Computed elastic constant C12, elastic constant C11, elastic constant C33 and band gap of crystals of two elements

The table lists 7 crystals of two elements with their elastic constant C12, elastic constant C11, elastic constant C33 and band gap. All values were calculated with GFN1-xTB in tblite.

```
crystal          C12 (GPa)  C11 (GPa)  C33 (GPa)  band gap (eV)
GeC (R-3m)            76.2      282.8     356.08            1.3
SiGe (P6_3mc)         56.5      132.4     149.21            0.5
SiGe7 (P3m1)          48.8      120.8     127.21            0.0
Ge7Sn (P3m1)          53.2       98.8     120.91            0.0
WS2 (P6_3/mmc)        40.0      204.7      81.89            1.8
WSe2 (P6_3/mmc)       24.1      183.2      77.22            1.3
BP (P-6m2)           155.6      411.7      22.85            0.7
```

A trend is visible. Crystals with a higher elastic constant C11 mostly show a larger band gap. Compare BP and WS2. The elastic constant C11 of BP is higher, at 411.7 GPa against 204.7 GPa. Yet its band gap is smaller: 0.7 eV against 1.8 eV. On average, the band gap is 0.5 eV for the 4 crystals that contain germanium, and 1.3 eV for the rest.